Computed distance to the site's neighbours and change in volume per atom across point defects in crystals that contain aluminium

This table holds calculated distance to the site's neighbours and change in volume per atom for 8 point defects in crystals that contain aluminium. The method was HSE12s, and the program was the unnamed code.

```
crystal	crystal structure	defect	mean distance to neighbours (Å)	change in volume (%)
Ti4AlRu5	P4/mmm	25% Hf	2.888	3.826
AlCuPt2	P4/mmm	Au-doped, cell of 32 atoms	2.761	1.466
TiAlCu2	Heusler	Zr-doped, cell of 32 atoms	2.697	1.521
AlPd	CsCl type	Au-doped, cell of 32 atoms	2.693	0.734
TaAlCo2	Heusler	Ir-doped, cell of 32 atoms	2.649	0.549
Al2Pt	antifluorite	Zn-doped, cell of 24 atoms	2.618	0.509
NbAlRu2	Heusler	Si-doped, cell of 32 atoms	2.618	-0.639
Al3InBAs5	R3m	Ga-doped, cell of 40 atoms	2.416	-1.157
```

- The distance to the site's neighbours spans from 2.416 Å for Ga-doped Al3InBAs5 to 2.888 Å for Ti4AlRu5 with 25% Hf.
- In most cases, where the distance to the site's neighbours is larger, the change in volume per atom is larger.
- The trend fails for Au-doped AlCuPt2 against Zr-doped TiAlCu2. Distance to the site's neighbours: 2.761 Å and 2.697 Å. Change in volume per atom: 1.466 % and 1.521 %. The change in volume per atom of Au-doped AlCuPt2 is smaller despite the larger distance to the site's neighbours.